## Bulk modulus and volume per atom computed for crystals of space group Pm-3m

The table below lists the bulk modulus and volume per atom of 19 crystals of space group Pm-3m, all calculated with PET-OMAD-S in UPET.

| crystal | bulk modulus (GPa) | volume per atom (Å³) |
|---|---|---|
| K8TeSe3 | 16.5 | 38.49 |
| Rb3AgCl4 | 19.6 | 30.90 |
| RbNa3Br4 | 19.1 | 30.87 |
| Na4I3Cl | 17.7 | 30.60 |
| Na4HI3 | 17.0 | 30.27 |
| Sr4TeS3 | 46.4 | 29.18 |
| Te5Se3 | 69.9 | 27.40 |
| Na8Se3S | 26.3 | 25.23 |
| Na8Se3O | 26.8 | 22.79 |
| Lu3PbC | 87.7 | 21.25 |
| Si4GeSn3 | 72.6 | 20.69 |
| Ba3CdO4 | 76.7 | 19.23 |
| Si4Ge3Sn | 83.3 | 18.52 |
| Zr4As3N | 138.3 | 17.98 |
| Zr4CN3 | 231.6 | 12.01 |
| ScZr3N4 | 237.3 | 11.60 |
| HfNb3C4 | 264.1 | 11.29 |
| HfV3C4 | 280.8 | 9.70 |
| Ti3GaN4 | 312.6 | 9.36 |

The bulk modulus tends to run against the volume per atom, being lower for most crystals whose volume per atom is larger. Rb3AgCl4 and Na4HI3 go against this tendency: with a volume per atom of 30.90 Å³, Rb3AgCl4 exceeds Na4HI3 (30.27 Å³) in this respect, yet its bulk modulus, 19.6 GPa, is higher than that of Na4HI3, 17.0 GPa. The same holds for Sr4TeS3 relative to Na8Se3S, where the volume per atom is larger for Sr4TeS3 (29.18 Å³ versus 25.23 Å³) while the bulk modulus is higher for Sr4TeS3, at 46.4 GPa against 26.3 GPa. At one end of the range sits K8TeSe3, whose volume per atom is 38.49 Å³, and at the other end sits Ti3GaN4, with 9.36 Å³.